### Crystals of two elements: product of resistivity and mean free path and basal-plane Drude plasma energy

Calculations with PBEsol in the unnamed code supplied the product of resistivity and mean free path and basal-plane Drude plasma energy shown for the 11 crystals of two elements in this table.

| crystal | resistivity × mean free path (×10⁻¹⁶ Ω m²) | basal-plane Drude plasma energy (eV) |
|---|---|---|
| TiAl (I4_1/amd) | 22.51 | 2.63 |
| Hf2S (P6_3/mmc) | 21.55 | 3.10 |
| MoGe (WC type) | 19.02 | 3.04 |
| TiAl3 (I4/mmm) | 14.43 | 4.37 |
| TiCu (P3m1) | 13.89 | 3.10 |
| Al3Cu2 (P-3m1) | 13.13 | 6.33 |
| Hf2Al (I4/mcm) | 12.67 | 3.17 |
| Hf2Pd (I4/mmm) | 12.18 | 4.77 |
| VAl2 (P6/mmm) | 11.22 | 3.68 |
| AgPd (WC type) | 8.74 | 6.69 |
| Mg3In2 (R-3m) | 8.26 | 8.68 |

At 22.51 ×10⁻¹⁶ Ω m², the product of resistivity and mean free path of TiAl is the largest listed, whereas that of Mg3In2, at 8.26 ×10⁻¹⁶ Ω m², is the smallest. On the whole, the product of resistivity and mean free path runs against the basal-plane Drude plasma energy. Where the basal-plane Drude plasma energy is higher, the product of resistivity and mean free path is usually smaller. Among the crystals that break the pattern are Al3Cu2 and VAl2, where a higher basal-plane Drude plasma energy for Al3Cu2 (6.33 eV against 3.68 eV) goes with a larger product of resistivity and mean free path (13.13 ×10⁻¹⁶ Ω m² against 11.22 ×10⁻¹⁶ Ω m²).